# Computed surface energy and mean nearest-neighbour distance across films with (001) faces that contain cobalt

For 6 films with (001) faces that contain cobalt, the surface energy and mean nearest-neighbour distance were calculated in UPET at the PET-OMat-S level and are listed below.

```
crystal,crystal structure,film,surface energy (J/m²),mean nearest-neighbour distance (Å)
Al6Co(001),Immm,9.8 Å,0.8,2.645
Co2Pd(001),Immm,15.8 Å,2.5,2.497
CoPd(001),Fd-3m,5.6 Å,1.7,2.470
Co(001),fcc,14.1 Å,2.6,2.468
Co2Cu3(001),Immm,18.4 Å,1.8,2.433
CoNiSiGe(001),P2_1/m,17.5 Å,1.5,2.305
```

In this set, knowing the mean nearest-neighbour distance of a crystal says little about its surface energy. At the top of the surface energy range sits Co(001) with 2.6 J/m². At the bottom is Al6Co(001) with 0.8 J/m².